### The calculated Fermi velocity, band gap and volume per atom of a set of crystals that contain lithium

Using r2SCAN in VASP 6.6.1, we calculated the Fermi velocity, band gap and volume per atom of 11 crystals that contain lithium, and the results are collected in the table below.

| crystal | structure | mean Fermi velocity (×10⁵ m/s) | band gap (eV) | volume per atom (Å³) |
|---|---|---|---|---|
| LiAlAu2 | Heusler | 13.58 | 0.000 | 15.2 |
| LiInAg2 | Heusler | 13.02 | 0.000 | 17.8 |
| LiAlAg2 | Heusler | 12.74 | 0.000 | 15.5 |
| LiIn2Pt | Heusler | 11.88 | 0.000 | 17.6 |
| Li2InCu | Heusler | 11.05 | 0.000 | 15.2 |
| Li2AlAg | F-43m | 10.49 | 0.000 | 15.4 |
| LiAg | Cmcm | 10.05 | 0.000 | 16.6 |
| Li2AlPd | F-43m | 8.99 | 0.000 | 14.0 |
| Li2InNi | F-43m | 7.05 | 0.000 | 14.6 |
| Li3Sb | P4/mmm | 5.36 | 0.000 | 18.6 |
| Li3La | Fm-3m | 2.33 | 0.000 | 26.5 |

- Li3La has the largest volume per atom in the table, 26.5 Å³, and Li2AlPd the smallest volume per atom, 14.0 Å³.
- The Fermi velocity and the volume per atom show no clear relation to each other here.
- Those 4 crystals that contain aluminium come out at 15.0 Å³ for the mean volume per atom, and the remaining crystals at 18.1 Å³.